For this exercise, 7 crystals of space group Ccce were calculated with LDA in VASP 6.6.1, and the table gives their lattice parameter b, density of states near the Fermi level, formation energy and lattice parameter c.

```
crystal  b (Å)  DOS within 0.2 eV of the Fermi level (states/eV per atom)  formation energy (eV/atom)   c (Å)
PtPb4    11.95                                                        0.4                       -0.14  6.6230
Al4Pt    11.45                                                        0.3                       -0.39  5.4251
InSn4    12.26                                                        0.5                        0.06  6.7908
PtSb4    12.06                                                        0.6                       -0.09  6.4079
PdSn4    11.43                                                        0.4                       -0.28  6.3061
AuSn4    11.67                                                        0.4                       -0.12  6.3946
Cd4Pt    12.27                                                        0.4                       -0.01  6.0230
```

As a rule, the lattice parameter b and the formation energy rise together here, although the rule need not hold for every pair. A case that runs against it is PtPb4, whose lattice parameter b of 11.95 Å exceeds the 11.67 Å of AuSn4, while its formation energy of -0.14 eV/atom is lower than the value for AuSn4, -0.12 eV/atom. The highest formation energy in the table is that of InSn4, at 0.06 eV/atom. At the other end stands Al4Pt, with -0.39 eV/atom.